Calculations with PBE+U in the unnamed plane-wave code gave the minimum direct gap and maximum zone-centre phonon frequency without LO shift of 11 crystals that contain titanium, which are listed in the table.

```
crystal              minimum direct gap (eV)  max. phonon at Γ, no LO shift (cm⁻¹)
TiSiO4 (F-43m)                         4.333                                1051.4
Zr2TiSiO8 (Cmm2)                       2.346                                 789.2
TiGeO4 (Cmmm)                          1.497                                 773.4
KLaZrTiO6 (P2/m)                       2.836                                 765.7
LiLaZrTiO6 (P2/m)                      2.686                                 761.8
Ti2SnPb3O9 (P4/mmm)                    2.329                                 720.2
HfTi2Pb3O9 (P4/mmm)                    2.213                                 713.6
ZrTi2Pb3O9 (P4/mmm)                    2.227                                 706.2
Ba2TiPbO6 (P4/mmm)                     1.051                                 674.3
HfTiO4 (P-4m2)                         2.836                                 668.8
La2TiPbO6 (R-3)                        2.365                                 619.2
```

No clear relation between the maximum zone-centre phonon frequency without LO shift and the minimum direct gap appeared in this table.